Results for crystals of space group P-6m2 that contain carbon: elastic constant C13 and volume per atom

With UPET, the elastic constant C13 and volume per atom were computed at the PET-OMat-S level for 10 crystals of space group P-6m2 that contain carbon, which are collected in the following table.

| crystal | C13 (GPa) | volume per atom (Å³) |
|---|---|---|
| Ti4AlSiC2 | 67 | 13.479 |
| TiTa8AlC6 | 134 | 13.073 |
| Ti4ZnSiC2 | 63 | 13.422 |
| TaW2C3 | 182 | 10.883 |
| V6AlSiC4 | 134 | 10.834 |
| Cr4GaInC2 | 93 | 11.990 |
| Na6SeC | 8 | 23.292 |
| Hf6AlSiC4 | 92 | 15.027 |
| Ta4AlInC2 | 122 | 15.169 |
| Ti4ZnGaC2 | 55 | 13.871 |

The elastic constant C13 ranges from 8 GPa for Na6SeC to 182 GPa for TaW2C3. The volume per atom and the elastic constant C13 largely run in opposite directions: the higher the elastic constant C13, the smaller the volume per atom in most cases. Against this tendency, the volume per atom of Ta4AlInC2 (15.169 Å³) is larger than that of Ti4ZnSiC2 (13.422 Å³), even though the elastic constant C13 of Ta4AlInC2 (122 GPa) is higher than that of Ti4ZnSiC2 (63 GPa).